## Crystals of space group P6_3/mmc that contain oxygen: heat capacity at 300 K and Debye temperature

This table covers 9 crystals of space group P6_3/mmc that contain oxygen. Their heat capacity at 300 K and Debye temperature were calculated with PET-OMAD-S using UPET. The column of mean atomic masses is taken from the formulas and not from the calculations.

| crystal | mean atomic mass (u) | isobaric heat capacity at 300 K (J/(K·mol of atoms)) | elastic Debye temperature (K) |
|---|---|---|---|
| LiO | 11 | 19.1 | 785.79 |
| LiNbO2 | 33 | 19.2 | 666.75 |
| AlCuO2 | 31 | 18.0 | 599.26 |
| AlInO3 | 38 | 18.4 | 593.70 |
| GaInO3 | 47 | 19.6 | 496.21 |
| GaCuO2 | 41 | 19.7 | 448.10 |
| GaAuO2 | 75 | 20.2 | 354.81 |
| InCuO2 | 53 | 20.2 | 312.45 |
| InAuO2 | 86 | 20.6 | 273.88 |

Crystals with a higher mean atomic mass tend to have a higher heat capacity at 300 K as well. AlCuO2 runs against this tendency: its mean atomic mass of 31 u is higher than that of LiO (11 u), yet its heat capacity at 300 K, 18.0 J/(K·mol of atoms), is lower than the 19.1 J/(K·mol of atoms) of LiO. With each step down the group, the heat capacity at 300 K increases: AlCuO2 18.0 J/(K·mol of atoms), GaCuO2 19.7 J/(K·mol of atoms), InCuO2 20.2 J/(K·mol of atoms).